## Computed volume per atom and Poisson's ratio across crystals that contain strontium

Here are 15 crystals that contain strontium with their volume per atom and Poisson's ratio. Every value was computed with rigid-ion Morse, and the runs were done in LAMMPS 22 Jul 2025.

| crystal | structure | volume per atom (Å³) | Poisson's ratio |
|---|---|---|---|
| SrO | zinc blende | 23.18 | 0.4470 |
| BaSrZn2O4 | Amm2 | 14.73 | 0.3132 |
| SrTiFe2O6 | R3 | 11.39 | 0.3036 |
| SrZn2O3 | Immm | 12.07 | 0.2932 |
| BaSrO2 | P-6m2 | 18.92 | 0.2897 |
| SrCaO2 | P4/nmm | 15.32 | 0.2681 |
| SrCa4O5 | C2/m | 14.24 | 0.2677 |
| Sr3MgO4 | P4/mmm | 15.49 | 0.2668 |
| Sr3ZnO4 | Pm-3m | 15.65 | 0.2629 |
| SrZrO3 | Pnma | 14.03 | 0.2626 |
| Sr6SnO8 | Fm-3m | 17.55 | 0.2569 |
| BaSrZrSnO6 | P4_2/mmc | 14.18 | 0.2558 |
| Sr3ZrTi2O9 | P4/mmm | 12.94 | 0.2544 |
| Sr3Ti2SnO9 | P4/mmm | 12.55 | 0.2542 |
| BaSrZr2O6 | I-42m | 14.52 | 0.2439 |

Sorting by Poisson's ratio leaves the volume per atom without a clear pattern. At the top of the range, the volume per atom of SrO is largest, at 23.18 Å³. At the bottom sits SrTiFe2O6, with 11.39 Å³.